## Volume per atom, band gap, density and formation energy for a set of crystals of three elements

Calculated volume per atom, band gap, density and formation energy are given for 11 crystals of three elements, using PBEsol+D3(BJ) as implemented in GPAW 26.7.0.

| crystal | volume per atom (Å³) | band gap (eV) | density (g/cm³) | formation energy (eV/atom) |
|---|---|---|---|---|
| AlAuTe2 (I-42d) | 28.5 | 0.43 | 7.0 | -0.1459 |
| AlInO3 (R3c) | 10.1 | 2.52 | 6.3 | -2.3749 |
| AlGaO3 (R3c) | 9.2 | 3.80 | 5.2 | -2.5502 |
| Zn2SeS (P-4m2) | 20.1 | 1.67 | 5.0 | -0.7328 |
| GeSiC2 (P-4m2) | 11.0 | 1.36 | 4.7 | 0.0340 |
| GaAlN2 (P3m1) | 11.0 | 2.83 | 4.7 | -1.0395 |
| GaBP2 (R3m) | 15.6 | 0.15 | 3.8 | -0.1139 |
| AlHO2 (Pnnm) | 6.9 | 6.16 | 3.6 | -2.4037 |
| AlHO2 (Pmn2_1) | 6.9 | 6.11 | 3.6 | -2.4053 |
| NaICl2 (R-3m) | 27.1 | 1.89 | 3.4 | -1.0977 |
| NaLiS2 (P3m1) | 18.0 | 0.97 | 2.2 | -1.0201 |

Where the band gap is larger, the volume per atom is usually smaller. For NaICl2 and GaBP2, the trend is reversed: 1.89 eV against 0.15 eV in band gap, but 27.1 Å³ against 15.6 Å³ in volume per atom, so the volume per atom of NaICl2 is larger. The 4 crystals that contain oxygen have a mean volume per atom of 8.3 Å³, the others 18.8 Å³. Band gaps calculated with PBEsol+D3(BJ) are usually smaller than measured ones.